We calculated the maximum gap near the Fermi level and maximum atomic spin moment of 9 point defects in crystals that contain nitrogen using TASK as implemented in VASP, and the results are collected in the following table. The geometries were taken from earlier relaxations performed with r2SCAN.

```
crystal    crystal structure                      defect  max. gap near the Fermi level (eV)  max. spin moment of an atom (μB)
CuBC4N4                P-43m  Al-doped, cell of 40 atoms                                2.49                              0.17
Si3N4                   P31c  In-doped, cell of 28 atoms                                5.38                              0.22
Mg3MoN4               Pmn2_1  Ga-doped, cell of 32 atoms                                3.44                              0.27
CdSiN2                Pna2_1   C-doped, cell of 32 atoms                                1.50                              0.32
SiGe4SnN8                I-4  In-doped, cell of 28 atoms                                1.97                              0.39
Ge3N4                   P31c  Nb-doped, cell of 28 atoms                                2.53                              0.76
MgSiN2                Pna2_1   V-doped, cell of 32 atoms                                2.43                              1.07
GaN              zinc blende   V-doped, cell of 32 atoms                                2.03                              1.97
AlN              zinc blende  Mn-doped, cell of 54 atoms                                2.64                              3.80
```

The maximum atomic spin moment is largest for Mn-doped AlN (3.80 μB) and smallest for Al-doped CuBC4N4 (0.17 μB). Within this table, the maximum atomic spin moment and the maximum gap near the Fermi level show no clear relation to each other.